# Computed maximum atomic spin moment, band gap and volume per atom for crystals of space group R3c

The table below gives the maximum atomic spin moment, band gap and volume per atom of 12 crystals of space group R3c, all calculated with r2SCAN in VASP 6.6.1.

<table>
<tr><th>crystal</th><th>max. spin moment of an atom (μB)</th><th>band gap (eV)</th><th>volume per atom (Å³)</th></tr>
<tr><td>CuSiO3</td><td>0.6</td><td>0.00</td><td>8.42</td></tr>
<tr><td>TiIrO3</td><td>0.6</td><td>0.00</td><td>10.82</td></tr>
<tr><td>TiGaO3</td><td>0.9</td><td>0.00</td><td>10.26</td></tr>
<tr><td>ZrNiO3</td><td>1.6</td><td>2.70</td><td>11.27</td></tr>
<tr><td>HfNiO3</td><td>1.6</td><td>2.74</td><td>11.08</td></tr>
<tr><td>NiSnO3</td><td>1.6</td><td>1.41</td><td>11.00</td></tr>
<tr><td>CrSbO3</td><td>2.8</td><td>2.46</td><td>12.41</td></tr>
<tr><td>VCrO3</td><td>3.0</td><td>0.43</td><td>9.98</td></tr>
<tr><td>MnFeO3</td><td>4.1</td><td>0.00</td><td>10.05</td></tr>
<tr><td>InFeO3</td><td>4.1</td><td>1.07</td><td>11.47</td></tr>
<tr><td>GaFeO3</td><td>4.1</td><td>1.11</td><td>9.97</td></tr>
<tr><td>ZrMnO3</td><td>4.5</td><td>2.87</td><td>12.14</td></tr>
</table>

If you compare two crystals, the one with the larger band gap usually has the larger volume per atom as well. Take GaFeO3 and TiIrO3, which do not fit: the band gap of GaFeO3 is larger (1.11 eV, against 0.00 eV for TiIrO3), whilst its volume per atom is smaller (9.97 Å³, against 10.82 Å³). Likewise, HfNiO3 has a band gap of 2.74 eV and CrSbO3 one of 2.46 eV, so the band gap of HfNiO3 is larger. Even so, the volume per atom of HfNiO3 (11.08 Å³) is smaller than that of CrSbO3 (12.41 Å³). If you take the 3 crystals that contain nickel, their mean band gap comes to 2.28 eV, against 0.88 eV for the remainder.